## Films that contain zinc: calculated mean nearest-neighbour distance and surface energy

For 16 films that contain zinc, the mean nearest-neighbour distance and surface energy were computed with Stillinger-Weber. The program used was LAMMPS. The table summarises the results.

```
crystal            crystal structure    film  mean nearest-neighbour distance (Å)  surface energy (J/m²)
ZnS(10-10)                    P6_3mc  16.7 Å                                 2.34                  1.034
CdZnS2(11-20)                   P3m1   9.8 Å                                 2.40                  1.002
Zn5TeSe2S2(11-20)                R3m   8.1 Å                                 2.41                  0.896
Zn2CdSe3(11-20)                 P3m1   8.2 Å                                 2.48                  0.861
ZnCd2Hg2S5(100)                 Imm2   8.1 Å                                 2.47                  0.851
ZnCdSe2(11-20)                   R3m   8.3 Å                                 2.49                  0.831
ZnHgSeS(11-20)                   R3m  16.3 Å                                 2.43                  0.788
Zn2HgSe3(100)                   Imm2   8.2 Å                                 2.49                  0.783
Zn2TeSe(11-20)                   R3m   8.4 Å                                 2.51                  0.781
ZnCdTeSe(11-20)                  R3m   8.8 Å                                 2.55                  0.748
Zn5Te4Se(11-20)                  R3m   8.5 Å                                 2.58                  0.732
Zn5HgTe6(010)                     Cm  13.0 Å                                 2.65                  0.704
ZnHg2SeS2(11-20)                P3m1   8.3 Å                                 2.47                  0.690
ZnHg2TeS2(100)                  Imm2   6.4 Å                                 2.47                  0.680
ZnCdHg4Se6(010)                   Cm  12.8 Å                                 2.56                  0.541
ZnHg2Te3(010)                   Imm2   6.7 Å                                 2.70                  0.437
```

Broadly speaking, the surface energy decreases as the mean nearest-neighbour distance increases in this set, so that a larger mean nearest-neighbour distance generally means a lower surface energy. The tendency does not hold for every pair. Compare Zn2TeSe(11-20) and ZnHg2TeS2(100): Zn2TeSe(11-20) has the larger mean nearest-neighbour distance (2.51 Å against 2.47 Å), while its surface energy is higher (0.781 J/m² against 0.680 J/m²). Another exception is found when ZnCdSe2(11-20) is compared with ZnHg2SeS2(11-20). The mean nearest-neighbour distance of ZnCdSe2(11-20) is larger, at 2.49 Å compared with 2.47 Å for ZnHg2SeS2(11-20), but its surface energy of 0.831 J/m² is higher than the value of 0.690 J/m² for ZnHg2SeS2(11-20).